We calculate transverse speed of sound, density and elastic constant C44 for 16 crystals of two elements with SevenNet-l3i5, using SevenNet, and list them below.

```
crystal     structure  transverse speed of sound (km/s)  density (g/cm³)  C44 (GPa)
TiIr7           Fm-3m                               2.5            20.06     181.76
PtSe        rock salt                               1.6            12.19      20.56
HfB2           P6/mmm                               3.8            11.11     150.55
TaO2             Pa-3                               1.5            10.75      17.10
Co12W            Im-3                               1.8             9.90      16.49
NbN         rock salt                               2.5             8.04      15.19
Mg2Pt          P6_222                               1.7             7.05      13.70
CeO2         fluorite                               3.1             7.01      46.85
Zr3O2            R-3c                               3.0             6.97      62.27
GePb         wurtzite                               0.8             6.96       4.37
ZnO         rock salt                               3.0             6.62      76.05
ZrC         rock salt                               4.8             6.51     134.77
CrH2         fluorite                               3.7             5.18      65.43
SrAl2     cubic Laves                               2.6             3.31      20.18
Sr2Si    antifluorite                               2.2             2.97      11.41
SiO2           P3_221                               4.1             2.48      50.44
```

Sorting by elastic constant C44 roughly sorts by transverse speed of sound too: the higher the elastic constant C44, the higher the transverse speed of sound, on the whole. Not every pair follows the rule. The elastic constant C44 of TiIr7 is higher than that of SiO2, 181.76 GPa against 50.44 GPa, yet its transverse speed of sound, 2.5 km/s, is lower than that of SiO2, 4.1 km/s. Another case: PtSe shows a higher elastic constant C44 than NbN does (20.56 GPa and 15.19 GPa), and still its transverse speed of sound, at 1.6 km/s, is lower than the 2.5 km/s of NbN. The transverse speed of sound ranges from 0.8 km/s for GePb to 4.8 km/s for ZrC.